Values of distance to the site's neighbours, substitution energy and change in volume per atom for 12 zinc-doped crystals that contain arsenic are given below. They were computed with SevenNet using SevenNet-0.

```
crystal      crystal structure                      defect  mean distance to neighbours (Å)  substitution energy (eV)  change in volume (%)
Ga2InAs2P                 P3m1  Zn-doped, cell of 24 atoms                             2.43                    -0.190                  -2.3
InAs               zinc blende  Zn-doped, cell of 32 atoms                             2.52                    -0.160                  -1.6
In7As6P                     R3  Zn-doped, cell of 28 atoms                             2.51                    -0.148                  -1.7
In2SbAs                    R3m  Zn-doped, cell of 28 atoms                             2.61                     0.007                  -2.2
AlIn2Sb2As                P3m1  Zn-doped, cell of 24 atoms                             2.66                     0.118                  -0.4
BaSrPd4As4                C2/m  Zn-doped, cell of 30 atoms                             2.68                     0.123                  -0.2
Ga3InAs4                 P-43m  Zn-doped, cell of 32 atoms                             2.50                     0.167                   0.0
AlGa2As3                P6_3mc  Zn-doped, cell of 36 atoms                             2.49                     0.245                   0.0
GaAlAs2                 P4/mmm  Zn-doped, cell of 32 atoms                             2.74                     0.270                   0.0
Al5GaSb2As4                 Cm  Zn-doped, cell of 24 atoms                             2.53                     0.291                   0.2
Al2GaInAsP3                 Cm  Zn-doped, cell of 48 atoms                             2.41                     0.816                   0.0
Al3Ga2AsP4                 R3m  Zn-doped, cell of 30 atoms                             2.40                     0.885                   0.3
```

The data show a general tendency for change in volume per atom to increase as substitution energy increases. Zn-doped In2SbAs departs from the tendency relative to Zn-doped InAs: substitution energy 0.007 eV against -0.160 eV, change in volume per atom -2.2 % against -1.6 %. Its change in volume per atom is thus smaller although its substitution energy is higher. Substitution energy ranges from -0.190 eV for Zn-doped Ga2InAs2P to 0.885 eV for Zn-doped Al3Ga2AsP4. Crystals that contain aluminium (6 entries) have a mean substitution energy of 0.438 eV, the others one of -0.033 eV.

All defects are neutral, and defect energies are given relative to the pure elements as the source and sink of atoms.